### The effective hole mass, band gap and effective electron mass of crystals of space group I-4

None of the values in this table are measured. The effective hole mass, band gap and effective electron mass of these 16 crystals of space group I-4 come from LDA calculations carried out in Quantum ESPRESSO. The mean atomic mass follows from the formula of each crystal and was not calculated.

```
crystal     hole mass (mₑ)  band gap (eV)  mean atomic mass (u)  electron mass (mₑ)
Ca2TiGeN4              1.9          2.816                    32                1.05
Mg2SiGeAs4             0.2          1.062                    56                0.49
Al2CdTe4               0.3          1.550                    97                0.29
Ga2CdTe4               0.2          0.970                   109                0.29
Ga2CdS4                0.4          2.136                    54                0.21
AlGaHgS4               0.4          1.744                    61                0.20
In2CdS4                0.3          1.308                    67                0.16
ZnAlGaSe4              0.3          1.855                    68                0.15
AlCu2BSe4              0.4          1.477                    60                0.14
LiGa2AgTe4             0.3          1.086                    96                0.12
GaCu2BSe4              0.3          0.967                    65                0.10
AlInHgSe4              0.2          0.808                    94                0.10
GaInCdTe4              0.2          0.850                   115                0.08
In2CdTe4               0.1          0.696                   122                0.07
AlInAg2Te4             0.2          0.540                   108                0.06
Ga4Sb2AsP              0.1          0.501                    79                0.03
```

As a rule, the crystals with a larger band gap also have a larger effective electron mass, though the rule is not strict. A counterexample is ZnAlGaSe4, which has a larger band gap than Mg2SiGeAs4 (1.855 eV against 1.062 eV) and still an effective electron mass that is smaller (0.15 mₑ against 0.49 mₑ). The largest effective electron mass in the table belongs to Ca2TiGeN4, at 1.05 mₑ, and the smallest to Ga4Sb2AsP, at 0.03 mₑ.